**Young's modulus, Poisson's ratio and volume per atom for a set of crystals of space group R-3m**

Calculations with PET-OMat-S+D3(BJ) in UPET were performed for 13 crystals of space group R-3m, and the resulting Young's modulus, Poisson's ratio and volume per atom are collected in the table below.

| crystal | Young's modulus (GPa) | Poisson's ratio | volume per atom (Å³) |
|---|---|---|---|
| BiSb3Te6 | 40.6 | 0.30 | 32.538 |
| Bi2Se2S | 47.4 | 0.28 | 27.294 |
| Sb2Se3 | 51.2 | 0.29 | 26.458 |
| P2Se3 | 52.5 | 0.26 | 20.492 |
| As2Te2S | 62.7 | 0.28 | 24.800 |
| InP | 75.9 | 0.28 | 25.700 |
| SrMgSe2 | 77.4 | 0.26 | 24.688 |
| AlP | 107.2 | 0.27 | 20.782 |
| GaP | 118.8 | 0.23 | 20.324 |
| Zr3Si3N8 | 174.2 | 0.37 | 10.872 |
| Hf3Si3N8 | 213.9 | 0.35 | 10.720 |
| YInN2 | 244.5 | 0.25 | 13.542 |
| Ti3Si3N8 | 262.4 | 0.32 | 9.593 |

As a rule, the crystals with the higher Young's modulus are those with the smaller volume per atom. This does not hold for InP and P2Se3. The Young's modulus of InP is higher (75.9 GPa against 52.5 GPa), but its volume per atom is larger (25.700 Å³ against 20.492 Å³). Along Ti3Si3N8 262.4 GPa, Zr3Si3N8 174.2 GPa, Hf3Si3N8 213.9 GPa, where only one element moves down its group, the Young's modulus does not follow a single direction.